The table below lists the band gaps of 9 crystals that contain hydrogen, as calculated with PBE0 in PySCF. It should be mentioned that the crystal structures had been relaxed with PBEsol before these values were calculated. The mean atomic mass in the table is not a result of the calculations. It follows directly from the chemical formula.

| crystal | mean atomic mass (u) | band gap (eV) |
|---|---|---|
| AlH3 (R-3c) | 7.50 | 4.4 |
| CaHF (half-Heusler) | 20.03 | 7.3 |
| SrHF (half-Heusler) | 35.88 | 6.8 |
| RbH (rock salt) | 43.24 | 4.2 |
| CsRb3H4 (Pm-3m) | 49.17 | 3.7 |
| BaHF (half-Heusler) | 52.45 | 5.8 |
| CsRbH2 (P4/mmm) | 55.10 | 3.3 |
| Cs3RbH4 (Pm-3m) | 61.03 | 3.0 |
| CsH (rock salt) | 66.96 | 3.3 |

On the whole, crystals with a higher mean atomic mass have a smaller band gap. One exception is SrHF. Its mean atomic mass of 35.88 u exceeds the 7.50 u of AlH3, while its band gap, at 6.8 eV, is larger than that of AlH3, at 4.4 eV. The series CaHF 7.3 eV, SrHF 6.8 eV, BaHF 5.8 eV differs only in one element, taken from successive rows of the same group. Along it, the band gap decreases throughout.